**Longitudinal speed of sound, volume per atom, minimum optical phonon frequency and Debye temperature, crystals of four elements**

Listed here are 19 crystals of four elements and their longitudinal speed of sound, volume per atom, minimum optical phonon frequency and Debye temperature, each value calculated by CP2K 2026.2 with LDA.

```
crystal       structure  longitudinal speed of sound (km/s)  volume per atom (Å³)  min. optical phonon at Γ (cm⁻¹)  elastic Debye temperature (K)
TiVCN            P4/mmm                              10.362                   8.9                           266.12                          985.7
ScGaIn2O6            R3                               6.782                  11.4                           146.25                          504.5
Si2Ge2SnC          Imm2                               6.217                  18.3                           104.02                          468.4
La2SnPbO6           R-3                               4.515                  15.3                            89.21                          314.9
ScInCu2O4          C2/m                               5.997                  12.9                            61.36                          380.6
AlGa2SbP2          P3m1                               5.472                  22.4                            54.15                          364.4
GeSnSeS            P3m1                               3.186                  23.5                            52.58                          203.3
Al2GaSb2P          P3m1                               5.099                  25.2                            46.00                          328.9
AlGaInAs3          P3m1                               4.843                  24.0                            43.89                          313.5
Rb2Ca2SbAs         P4mm                               3.288                  35.4                            43.01                          182.2
AlGaIn2Sb4        P-4m2                               3.989                  30.8                            38.62                          234.9
Al3GaBiAs3          R3m                               4.719                  24.3                            36.42                          303.8
GeBi2Te2Se2        R-3m                               3.241                  27.2                            30.24                          183.0
GaIn3SbAs3         Amm2                               4.045                  27.8                            28.48                          241.1
SnPb2Te2S         P-3m1                               3.522                  28.9                            11.77                          220.4
Pb4TeSe2S          Pmmm                               3.431                  27.6                           −52.84                          213.3
Ge2Sn4Te3Se3       P2/m                               4.053                  26.5                           −81.51                          266.6
Sn4TeSe2S          Pmmm                               3.906                  26.1                           −85.87                          237.4
ZnSnTeSe         P4/mmm                               3.849                  24.1                           −95.85                          236.4
```

The highest minimum optical phonon frequency belongs to TiVCN (266.12 cm⁻¹), the lowest minimum optical phonon frequency to ZnSnTeSe (−95.85 cm⁻¹). Crystals with a higher minimum optical phonon frequency mostly have a smaller volume per atom, with some exceptions. Compare Rb2Ca2SbAs and ZnSnTeSe. Rb2Ca2SbAs has a higher minimum optical phonon frequency (43.01 cm⁻¹ vs −95.85 cm⁻¹), but its volume per atom is larger: 35.4 Å³ vs 24.1 Å³. Compared with measurement, LDA usually gives slightly smaller volumes and so slightly higher densities. Where the table lists a negative frequency, the mode is imaginary, and the structure is not stable in this form.